For 13 point defects in crystals that contain oxygen, the table shows the gap between filled and empty levels and maximum atomic spin moment. These were obtained from r2SCAN+rVV10 calculations in the unnamed code.

```
crystal   crystal structure                               defect  gap between filled and empty levels (eV)  max. spin moment of an atom (μB)
BiFeO3                  R3c           Ag-doped, cell of 40 atoms                                     0.315                             3.878
CrFeO3                  R-3         Cr vacancy, cell of 39 atoms                                     0.245                             3.812
Mn2O3                  Ia-3          O vacancy, cell of 39 atoms                                     0.023                             3.738
LiNbO3                  R3c           Fe-doped, cell of 40 atoms                                     0.000                             3.523
Mg6NiO8               Fm-3m  Ni-on-Mg antisite, cell of 30 atoms                                     0.895                             1.670
ScTaO4                 P2/c                             12.5% Ir                                     0.482                             0.928
MoO3                   Pnma                               25% Li                                     1.324                             0.823
LiBiO3                  R-3         Bi vacancy, cell of 39 atoms                                     0.558                             0.751
ScVO4                I4_1/a           Cd-doped, cell of 24 atoms                                     1.429                             0.714
TiZnO3                  R3c           Cu-doped, cell of 40 atoms                                     0.878                             0.681
PbO2                   Pbcn           Al-doped, cell of 24 atoms                                     0.000                             0.474
ZnAlGaO4               Imma           Au-doped, cell of 28 atoms                                     0.000                             0.406
SrLu2O4                Cmcm           In-doped, cell of 28 atoms                                     0.413                             0.193
```

The maximum atomic spin moment does not follow the gap between filled and empty levels in any clear way in this table.